Calculations with WC in SIESTA 5.4.2 were carried out for 8 point defects in crystals that contain tantalum, and the resulting maximum atomic spin moment and gap between filled and empty levels are tabulated below. The geometries were taken from an earlier relaxation carried out with r2SCAN.

| crystal | crystal structure | defect | max. spin moment of an atom (μB) | gap between filled and empty levels (eV) |
|---|---|---|---|---|
| Ta2O5 | Cmmm | Cr-doped, cell of 28 atoms | 0.990 | 0.958 |
| Ba3SrTa2O9 | P6_3/m | N-doped, cell of 30 atoms | 0.662 | 0.485 |
| Cs3TaO8 | I-42m | F-doped, cell of 24 atoms | 0.498 | 0.356 |
| YScTa2O8 | P2 | 6.25% F | 0.436 | 0.102 |
| TaNbV2O10 | Pm | 10% N | 0.680 | 0.000 |
| YTaO4 | C2/c | Sr-doped, cell of 24 atoms | 0.114 | 0.000 |
| Sc2TaNbO8 | P2 | Cd-doped, cell of 24 atoms | 0.139 | 0.000 |
| K2TaNbO6 | Amm2 | O vacancy (site 3 of 5), cell of 29 atoms | 0.000 | 0.000 |

The 3 crystals that contain niobium have a mean gap between filled and empty levels of 0.000 eV, whereas the mean for the others is 0.380 eV. Crystals with a larger maximum atomic spin moment are generally found to have a larger gap between filled and empty levels as well, although the trend is not followed in every case. The trend does not hold for TaNbV2O10 with 10% N and YScTa2O8 with 6.25% F: although TaNbV2O10 with 10% N has the larger maximum atomic spin moment of the two (0.680 μB against 0.436 μB), its gap between filled and empty levels of 0.000 eV is smaller than the 0.102 eV of YScTa2O8 with 6.25% F.